## Calculated net spin moments per atom for a set of crystals of space group P2/m

The following table summarizes calculated net spin moments per atom for 8 crystals of space group P2/m. The calculations employed LDA as implemented in CP2K. The crystal structures were relaxed beforehand with PBE+D3(BJ). The mean atomic mass is not a computed quantity but follows directly from the chemical formula.

| crystal | mean atomic mass (u) | net moment per atom (μB) |
|---|---|---|
| VCrS4 | 39 | 0.00 |
| VGaTe4 | 105 | 0.00 |
| LaVTe4 | 117 | 0.23 |
| VSnTe4 | 113 | 0.00 |
| LaVSe4 | 84 | 0.25 |
| Mg3CuCl8 | 35 | 0.08 |
| VSnSe4 | 81 | 0.12 |
| LaVS4 | 53 | 0.30 |

Descending one group of the periodic table, as in LaVS4 0.30 μB, LaVSe4 0.25 μB, LaVTe4 0.23 μB, the net spin moment per atom falls monotonically. Within this table, no clear relation between the net spin moment per atom and the mean atomic mass is apparent. Separating the 3 crystals that contain lanthanum from the rest gives mean net spin moment per atom values of 0.26 μB and 0.04 μB, respectively.